**The densities of states near the Fermi level of crystals that contain platinum**

We calculate the densities of states near the Fermi level of 17 crystals that contain platinum with PBEsol in CP2K, and the following table reports the results. Before these calculations, we relax the crystal structures with r2SCAN. The formula of each crystal fixes its mean atomic mass, so this column is not a computed result.

| crystal | DOS within 0.2 eV of the Fermi level (states/eV per atom) | mean atomic mass (u) |
|---|---|---|
| Pd2Pt7 (P-31m) | 1.87 | 175 |
| Ti2Co3PtSi2 (Pm) | 0.79 | 65 |
| NbPt3 (P6_3/mmc) | 0.68 | 170 |
| Co3PtSi2Sn2 (Pm) | 0.59 | 83 |
| SrPt2BiP (I4mm) | 0.51 | 144 |
| Al4CoNi2Pt (P4/mmm) | 0.49 | 60 |
| Al3Pt (P6_3/mmc) | 0.47 | 69 |
| Ta2Al3Pt (R-3m) | 0.44 | 106 |
| NbAl5Pt2 (I4/mmm) | 0.41 | 77 |
| Al4NiPt2Rh (Cmmm) | 0.40 | 82 |
| InHgPt (P3m1) | 0.39 | 170 |
| ZrPtRuSi2 (I-4m2) | 0.37 | 89 |
| LaPt2B2C (I4/mmm) | 0.35 | 94 |
| NiPtSi2 (Pmn2_1) | 0.29 | 77 |
| NiPd2PtSi4 (Pm) | 0.28 | 72 |
| CoPtSiGe (Pmn2_1) | 0.22 | 89 |
| Al3NiPt (P3m1) | 0.21 | 67 |

The density of states near the Fermi level spans a range from 0.21 states/eV per atom for Al3NiPt to 1.87 states/eV per atom for Pd2Pt7. We find no clear connection between the mean atomic mass and the density of states near the Fermi level of these crystals.